### Poisson's ratio, shear modulus and refractive index computed for crystals that contain magnesium

The table listed the Poisson's ratio, shear modulus and refractive index of 8 crystals that contain magnesium, calculated with PBE in VASP 6.6.1.

```
crystal    structure  Poisson's ratio  shear modulus (GPa)  long-wavelength refractive index
Mg4HgTe5        Imm2            0.336                12.58                              2.59
Mg3ZnSe4          Cm            0.336                17.54                              2.28
MgCdS2           R3m            0.348                18.41                              2.23
MgZnIn4O8      F-43m            0.308                58.24                              2.10
Mg2ZrO4       spinel            0.309                62.28                              1.91
MgAlInO4         R3m            0.314                66.69                              1.91
MgZrO3           R-3            0.290                70.24                              2.03
MgSiO3           R-3            0.242               119.07                              1.78
```

Crystals with a higher shear modulus tended to have a lower refractive index. Compared with Mg2ZrO4, MgZrO3 had a higher shear modulus, 70.24 GPa against 62.28 GPa, but a higher refractive index, 2.03 against 1.91, contrary to the tendency. Averaged over the 5 crystals that contain oxygen, the refractive index was 1.95, and over the rest 2.37. No crystal in the table exceeded Mg4HgTe5 in refractive index, which came to 2.59, and none fell below MgSiO3, at 1.78.